Using AM05 in VASP, we calculated the Fermi velocity, density and volume per atom of 10 crystals that contain copper, which the table below summarizes. Unlike the other columns, the mean atomic mass is derived from the formula rather than calculated.

| crystal | structure | mean Fermi velocity (×10⁵ m/s) | mean atomic mass (u) | density (g/cm³) | volume per atom (Å³) |
|---|---|---|---|---|---|
| NiCu | P4/mmm | 2.838 | 61 | 9.42 | 10.77 |
| AlNiCu | P3m1 | 4.864 | 50 | 6.86 | 12.04 |
| AlNiCuMo | P4mm | 4.863 | 61 | 8.12 | 12.53 |
| Ni2CuSb | Heusler | 6.408 | 76 | 9.82 | 12.79 |
| CuPd | CsCl type | 3.790 | 85 | 10.88 | 12.97 |
| AlCu | WC type | 8.258 | 45 | 5.68 | 13.23 |
| ZrAlCu2 | Heusler | 7.185 | 61 | 6.93 | 14.70 |
| Al3Cu | I4/mmm | 12.647 | 36 | 4.07 | 14.76 |
| AlCuAg2 | I-4m2 | 10.096 | 77 | 8.60 | 14.79 |
| MgCu | CsCl type | 11.641 | 44 | 4.80 | 15.18 |

Of the crystals in the table, CuPd has the highest density (10.88 g/cm³) and Al3Cu the lowest density (4.07 g/cm³). A higher density is, in most cases, accompanied by a higher mean atomic mass. NiCu departs from this trend. Its density is higher than that of AlCuAg2 (9.42 g/cm³ against 8.60 g/cm³), yet its mean atomic mass is lower (61 u against 77 u). Although the atoms of AlCuAg2 are heavier on average, its volume per atom of 14.79 Å³, compared with 10.77 Å³ for NiCu, gives it the lower density. Crystals that contain aluminium, 6 in number, have a mean density of 6.71 g/cm³, whereas the others have one of 8.73 g/cm³.